## Comparing crystals of three elements by volume per atom and shear modulus

For 20 crystals of three elements, we calculated the volume per atom and shear modulus with MACE-MPA-0, using MACE 0.3.16, and gathered the results in the table.

```
crystal    structure  volume per atom (Å³)  shear modulus (GPa)
MnFeB8          P2/m                   7.1                  193
Ti5C2N3         Immm                   9.8                  201
TiTaN2          Amm2                  10.3                  142
TiNb2N3        P-3m1                  10.4                  113
ZrHfN2          Fdd2                  11.9                  148
AlP3O9            Cc                  12.2                   60
Zn2CuO3           Cm                  12.2                   28
TaGaO4        Pmc2_1                  12.6                   44
Fe2Co3Pt3       Fmmm                  13.3                   99
AlIn3N4        P-43m                  14.5                   58
HfWSi4          Amm2                  15.0                   53
Ta4NiRu         I422                  16.4                   64
In3Cu5O4        C2/m                  16.7                    6
TaNbW3          I4mm                  16.8                  109
Nb4WSi        P4/mcc                  17.4                   54
SrLa3Si8        C222                  21.7                   37
Al3In2As5         C2                  25.6                   27
CaYMg4         F-43m                  27.1                   24
Na2SnBi5      I4/mmm                  30.1                   13
Cs4TeSe5          Cm                  41.9                    6
```

Among the 3 crystals that contain titanium, the mean shear modulus is 152 GPa. The remaining crystals average 60 GPa. Look down the table and a trend appears: crystals whose shear modulus is higher usually have a volume per atom that is smaller.

Compare TaNbW3 with Zn2CuO3. TaNbW3 has a higher shear modulus, 109 GPa against 28 GPa, and still its volume per atom, at 16.8 Å³, is larger than that of Zn2CuO3, at 12.2 Å³. Ta4NiRu and TaGaO4 break the pattern too: Ta4NiRu has the higher shear modulus (64 GPa against 44 GPa), yet its volume per atom is larger than that of TaGaO4 (16.4 Å³ against 12.6 Å³).